# Calculated elastic constant C44 and lattice parameter a for crystals of the CsCl type

We report the elastic constant C44 and lattice parameter a of 9 crystals of the CsCl type. All values were computed with WC in GPAW.

```
crystal  C44 (GPa)   a (Å)
LaZn         38.42  3.6916
YZn          46.90  3.5172
ZnIn          2.68  3.4352
LiMg         28.79  3.4299
HfZn         86.01  3.2616
ZnAu         54.98  3.1402
LiAu         45.82  3.0865
ZnCu         95.57  2.9165
MnFe        173.96  2.7855
```

LaZn has the largest lattice parameter a in the table, at 3.6916 Å. MnFe has the smallest, at 2.7855 Å. A higher elastic constant C44 usually goes with a smaller lattice parameter a in this set. An exception appears for LaZn and ZnIn. Their elastic constants C44 are 38.42 GPa and 2.68 GPa, so the elastic constant C44 of LaZn is higher. Their lattice parameters a are 3.6916 Å and 3.4352 Å, so the lattice parameter a of LaZn is larger. The trend likewise fails for YZn and LiMg. With 46.90 GPa against 28.79 GPa, YZn has the higher elastic constant C44. The lattice parameter a of YZn (3.5172 Å) is still larger than that of LiMg (3.4299 Å).